# Table of density, longitudinal speed of sound and mean nearest-neighbour distance, crystals of four elements

Calculated values of density, longitudinal speed of sound and mean nearest-neighbour distance for 12 crystals of four elements follow. Method: SevenNet-l3i5. Program: SevenNet.

```
crystal     structure  density (g/cm³)  longitudinal speed of sound (km/s)  mean nearest-neighbour distance (Å)
Mg3NiSi2O8     Pmc2_1            3.534                               7.790                               1.7722
Al3Ga3PN5          P1            4.378                               7.447                               1.9554
Ti2MnCdO6         R-3            5.080                               6.488                               1.9515
LuScTi2O7        C2/c            4.642                               6.413                               1.8977
SrHf2CdO6       Fm-3m            7.742                               5.970                               2.2316
Ba2TaRuO6       Fm-3m            7.828                               5.832                               2.1991
Hf4VCN4           R3m           12.202                               5.686                               2.2152
TiCoIrSi2        Cmme            8.422                               5.545                               2.3846
Sr2HfPbO6       Fm-3m            7.319                               5.494                               2.2489
MnCoNiPd         Pmmm            9.111                               4.969                               2.6027
Zn3CdHgSe5       Imm2            5.726                               3.577                               2.5369
SnPbTeO2         I4mm            8.077                               2.838                               2.4255
```

- Range of the longitudinal speed of sound: from 2.838 km/s for SnPbTeO2 to 7.790 km/s for Mg3NiSi2O8.
- A larger mean nearest-neighbour distance mostly goes with a lower longitudinal speed of sound in this table.
- Al3Ga3PN5 runs against this: its mean nearest-neighbour distance is larger than that of LuScTi2O7 (1.9554 Å against 1.8977 Å), yet its longitudinal speed of sound is higher (7.447 km/s against 6.413 km/s).